## Point defects in crystals that contain rhenium, gap between filled and empty levels, maximum shift of a host atom and defect formation energy

Table of gap between filled and empty levels, maximum shift of a host atom and defect formation energy, calculated with PBEsol in VASP, covering 6 point defects in crystals that contain rhenium.

| crystal | crystal structure | defect | gap between filled and empty levels (eV) | max. shift of a host atom (Å) | defect formation energy (eV) |
|---|---|---|---|---|---|
| ReTeS | F-43m | Te-on-Re antisite, cell of 24 atoms | 0.0 | 0.4 | 3.790 |
| ReSeS | F-43m | Re vacancy, cell of 23 atoms | 0.0 | 0.3 | 3.053 |
| La2ReO5 | P4/n | Li interstitial, cell of 33 atoms | 0.0 | 0.3 | -0.310 |
| Li2IrReO6 | R3 | O interstitial, cell of 41 atoms | 0.1 | 0.7 | 1.611 |
| KReO4 | I4_1/a | H interstitial, cell of 25 atoms | 0.6 | 0.4 | 0.905 |
| AgReO4 | I4_1/a | O vacancy, cell of 23 atoms | 1.3 | 1.5 | 3.417 |

There is a general tendency here for a larger maximum shift of a host atom to go with a larger gap between filled and empty levels. Against the trend, the O interstitial in Li2IrReO6 has a gap between filled and empty levels of 0.1 eV, smaller than the 0.6 eV of the H interstitial in KReO4, even though its maximum shift of a host atom of 0.7 Å is larger than the 0.4 Å of the H interstitial in KReO4.

Each defect is neutral, and its energy assumes atoms are exchanged with the pure elements.